Each of the 15 crystals of space group R3 in the table was calculated with WC in SIESTA 5.4.2, and the rows give the resulting effective electron mass, formation energy, minimum direct gap and mean nearest-neighbour distance.

| crystal | electron mass (mₑ) | formation energy (eV/atom) | minimum direct gap (eV) | mean nearest-neighbour distance (Å) |
|---|---|---|---|---|
| ScGa2InSe6 | 0.07 | -0.765 | 0.53 | 2.5954 |
| ZnCdSn2O6 | 0.16 | -1.625 | 1.09 | 2.0787 |
| ZnCdGe2O6 | 0.19 | -1.657 | 1.88 | 1.9463 |
| AlGa2InO6 | 0.24 | -2.129 | 2.55 | 1.9435 |
| ScIn3O6 | 0.25 | -2.120 | 2.07 | 2.1130 |
| ScGa2InO6 | 0.29 | -2.293 | 2.75 | 1.9853 |
| HfZn2GeO6 | 0.30 | -2.155 | 3.02 | 1.9519 |
| NaLiBi2O6 | 0.32 | -1.233 | 1.02 | 2.1589 |
| ScAlGaInO6 | 0.35 | -2.559 | 2.89 | 1.9708 |
| ScAlGa2O6 | 0.37 | -2.735 | 3.95 | 1.9322 |
| ScGa2InS6 | 0.39 | -0.959 | 1.29 | 2.4489 |
| Hf2ZnCdO6 | 0.41 | -2.787 | 3.55 | 2.0529 |
| Sc2AlInO6 | 0.49 | -2.990 | 3.66 | 1.9860 |
| KNaNb2O6 | 0.56 | -2.641 | 1.89 | 2.0727 |
| Al3GaS6 | 0.68 | -1.125 | 2.10 | 2.3890 |

In most pairs of crystals, the one with the larger minimum direct gap has the lower formation energy. Compare AlGa2InO6 with KNaNb2O6: although AlGa2InO6 has the larger minimum direct gap, 2.55 eV as opposed to 1.89 eV, its formation energy (-2.129 eV/atom) is higher than that of KNaNb2O6 (-2.641 eV/atom). ScIn3O6 and Al3GaS6 have nearly the same minimum direct gap, 2.07 eV and 2.10 eV, but clearly different formation energy: -2.120 eV/atom against -1.125 eV/atom.